### Density and mean nearest-neighbour distance of crystals of space group Amm2

For 18 crystals of space group Amm2 we computed the density and mean nearest-neighbour distance with PET-MAD-S 1.6 in UPET, and the results are collected in the table. Unlike the other columns, the mean atomic mass needs no calculation. It follows from the formula. A word of caution: whether each of these crystals can be made is not something these calculations show. Some exist only on paper.

```
crystal	density (g/cm³)	mean nearest-neighbour distance (Å)	mean atomic mass (u)
Li3AgPd2H4	5.6	1.84	34.56
Sc3Al2BN6	3.5	1.85	23.64
VTlF8	5.1	1.90	40.73
La4CrWO12	5.6	2.02	54.64
NbV2CN2	6.5	2.04	39.14
W2MoSiC2	11.8	2.25	85.96
AlGa3P4	3.7	2.36	45.01
Ta3VSe10	5.2	2.37	98.82
Y3BiSe2O4	6.5	2.44	69.76
GaIn3P4	4.6	2.46	67.26
MgCd2HgS4	4.8	2.50	72.24
GaIn3As3P	5.3	2.51	83.74
Al6Cu3IrRu4	8.6	2.53	67.79
Al3GaSb4	4.5	2.67	79.71
Ta2WMo3	14.0	2.73	138.93
Cs4Au4I3Br9	5.5	2.81	120.97
ScNbGa2Sb2	7.2	2.81	86.80
CsPbCl3	4.2	3.01	89.29
```

In the mean nearest-neighbour distance column the two ends are CsPbCl3 and Li3AgPd2H4: CsPbCl3 has the largest mean nearest-neighbour distance with 3.01 Å, and Li3AgPd2H4 the smallest mean nearest-neighbour distance with 1.84 Å. A higher mean atomic mass is usually found in the crystals with a larger mean nearest-neighbour distance, although not in every case.

An example that breaks the trend is Al6Cu3IrRu4, which has a larger mean nearest-neighbour distance than W2MoSiC2 (2.53 Å and 2.25 Å) but a mean atomic mass that is lower (67.79 u and 85.96 u). Likewise, Al3GaSb4 has a larger mean nearest-neighbour distance than Ta3VSe10 (2.67 Å and 2.37 Å), whereas its mean atomic mass, 79.71 u, is lower than the 98.82 u of Ta3VSe10. The mean nearest-neighbour distance of AlGa3P4 (2.36 Å) is very close to that of Ta3VSe10 (2.37 Å), while the mean atomic mass is clearly different: 45.01 u for AlGa3P4 and 98.82 u for Ta3VSe10.